# Calculated electron affinity and ionisation energy of films that contain germanium

In CP2K 2026.2, with LDA, the electron affinity and ionisation energy were calculated for 11 films that contain germanium, and the table reports the results. The crystal structures had been relaxed with r2SCAN before these calculations.

```
crystal             crystal structure              film  electron affinity (eV)  ionisation energy (eV)
GeO2(001)                      rutile             5.8 Å                    6.05                    8.34
ZnGeN2(11-20)                     R3m             9.6 Å                    5.28                    5.61
TiGeO4(100)                     I-4m2             3.7 Å                    5.07                    8.38
GeC5(11-20)                      P3m1             5.5 Å                    4.99                    5.04
Si3Ge3Sn2C2(11-20)                R3m             3.7 Å                    4.56                    4.61
Ge2BiSbTe5(010)                    Cm            12.1 Å                    4.26                    4.88
Si3GeSn2(100)                    Imm2   8.2 Å, H-capped                    3.72                    4.40
Ge3Sn(10-10)                    P-3m1   7.2 Å, H-capped                    3.53                    4.18
SiGe(110)                        Imm2   6.9 Å, H-capped                    3.20                    4.43
SiGe2(100)                       Imma   4.0 Å, H-capped                    2.63                    4.76
GeSiC2(100)                     P-4m2  11.0 Å, H-capped                    2.62                    4.56
```

Of all entries, GeO2(001) shows the largest electron affinity and GeSiC2(100) the smallest, with 6.05 eV and 2.62 eV respectively. In general, a higher ionisation energy goes with a larger electron affinity in this table. Compare SiGe2(100) and Si3GeSn2(100). Although the ionisation energy of SiGe2(100) is higher (4.76 eV against 4.40 eV), its electron affinity (2.63 eV) is smaller than the 3.72 eV of Si3GeSn2(100). Averaged over the 5 crystals that contain silicon, the electron affinity comes to 3.35 eV. For the others the mean is 4.86 eV. With an ionisation energy of 4.61 eV for Si3Ge3Sn2C2(11-20) and 4.56 eV for GeSiC2(100), the two are almost alike in this respect, while their electron affinities of 4.56 eV and 2.62 eV differ clearly.